This table holds 18 films with (001) faces. Its columns give the surface energy, work function and mean nearest-neighbour distance. All values came from PBE calculations in Quantum ESPRESSO 7.5.

| crystal | crystal structure | film | surface energy (J/m²) | work function (eV) | mean nearest-neighbour distance (Å) |
|---|---|---|---|---|---|
| NbB(001) | Cmcm | 7.9 Å | 3.2 | 3.46 | 2.065 |
| ZrHf2C3(001) | Immm | 9.9 Å | 3.6 | 3.53 | 2.232 |
| ZrPtSi(001) | Pnma | 3.8 Å | 2.1 | 3.56 | 2.487 |
| HfPdSi(001) | Pnma | 3.8 Å | 2.1 | 3.58 | 2.491 |
| In(001) | I4/mmm | 13.9 Å | 0.4 | 3.95 | 3.345 |
| ZrC(001) | rock salt | 11.8 Å | 1.6 | 4.07 | 2.308 |
| TiGe2(001) | Fddd | 11.0 Å | 1.5 | 4.09 | 2.640 |
| CdAg2(001) | Immm | 4.5 Å | 0.8 | 4.15 | 2.927 |
| Al4Ni3(001) | C2/m | 4.6 Å | 1.3 | 4.33 | 2.376 |
| Ta2NbGe6(001) | C222 | 6.8 Å | 1.8 | 4.35 | 2.658 |
| PdSi(001) | P4/nmm | 5.0 Å | 1.0 | 4.37 | 2.462 |
| Sn(001) | I4_1/amd | 4.0 Å | 0.5 | 4.38 | 2.986 |
| RuO2(001) | rutile | 9.4 Å | 1.6 | 4.46 | 1.906 |
| TiC(001) | rock salt | 6.5 Å | 1.7 | 4.46 | 2.128 |
| PdGe(001) | Pnma | 9.5 Å | 1.2 | 4.57 | 2.521 |
| V2B3(001) | Cmcm | 7.5 Å | 3.6 | 4.70 | 1.924 |
| NiB(001) | Cmcm | 8.9 Å | 2.5 | 5.17 | 1.937 |
| Au(001) | fcc | 4.2 Å | 0.9 | 5.40 | 2.903 |

Au(001) had the largest work function in the table, 5.40 eV. NbB(001) had the smallest, 3.46 eV. No clear pattern connected work function with surface energy among these crystals. The 3 crystals that contain zirconium had a mean work function of 3.72 eV. The others averaged 4.36 eV. Compare Ta2NbGe6(001) with Sn(001). Their work function values were close, 4.35 eV and 4.38 eV. Their surface energy values, 1.8 J/m² and 0.5 J/m², were clearly apart.